# Comparison of shear modulus, volume per atom and elastic constant C33 across crystals of space group P-6m2

The following values of shear modulus, volume per atom and elastic constant C33 were computed for 7 crystals of space group P-6m2. All calculations were performed with PET-OMAD-S in UPET.

```
crystal    shear modulus (GPa)  volume per atom (Å³)  C33 (GPa)
HfNbN2                     138                  10.9        459
Mo2SiC                     143                  12.2        455
NiCu3                       62                  11.0        302
Al3Cu3Ir2                   40                  14.3        289
ScTi6V                      47                  16.8        192
Zr4AlCd                     39                  20.7        173
K2Be2AsP                    35                  21.2         68
```

At one end of the range lies HfNbN2, whose elastic constant C33 of 459 GPa is the highest in the table. At the other end lies K2Be2AsP, with 68 GPa. As a rule, though not without exceptions, the volume per atom is smaller for those crystals whose elastic constant C33 is higher. The trend does not hold for Mo2SiC and NiCu3: although Mo2SiC has the higher elastic constant C33 of the two (455 GPa against 302 GPa), its volume per atom of 12.2 Å³ is larger than the 11.0 Å³ of NiCu3.